This table reports the mean nearest-neighbour distance and formation energy of 12 crystals of space group P3m1 that contain arsenic, calculated with PET-MAD-S 1.6 using UPET. Unlike the other columns, the mean atomic mass comes from the formula alone, not from the calculations.

```
crystal     mean nearest-neighbour distance (Å)  formation energy (eV/atom)  mean atomic mass (u)
Al3GaAs2N6                                1.907                      -0.542                 32.05
Ga5BAs2N4                                 1.943                      -0.344                 47.11
AlIn3AsN3                                 2.120                      -0.252                 61.05
Ga3SbAsN                                  2.253                      -0.048                 69.98
Ga3AsP2                                   2.374                      -0.487                 57.67
AlGa3AsP3                                 2.379                      -0.539                 50.50
Al2GaAs2P                                 2.412                      -0.589                 50.75
In3SbAsN                                  2.451                       0.027                 92.52
AlIn3AsP3                                 2.496                      -0.427                 67.41
LuZnCuAs2                                 2.534                      -0.755                 90.75
LuMgCuAs2                                 2.580                      -0.923                 82.53
In3Sb2As                                  2.732                      -0.264                110.48
```

There is a general tendency for the mean atomic mass to be higher where the mean nearest-neighbour distance is larger. One deviation concerns AlGa3AsP3 and AlIn3AsN3, where the mean nearest-neighbour distance is larger for AlGa3AsP3 (2.379 Å, compared with 2.120 Å for AlIn3AsN3) but the mean atomic mass of AlGa3AsP3 (50.50 u) is lower than that of AlIn3AsN3 (61.05 u). Among these crystals, In3Sb2As has the largest mean nearest-neighbour distance, 2.732 Å, and Al3GaAs2N6 the smallest mean nearest-neighbour distance, 1.907 Å.

Some of these crystals exist only on paper, and calculations of this kind cannot show whether all of them can be made.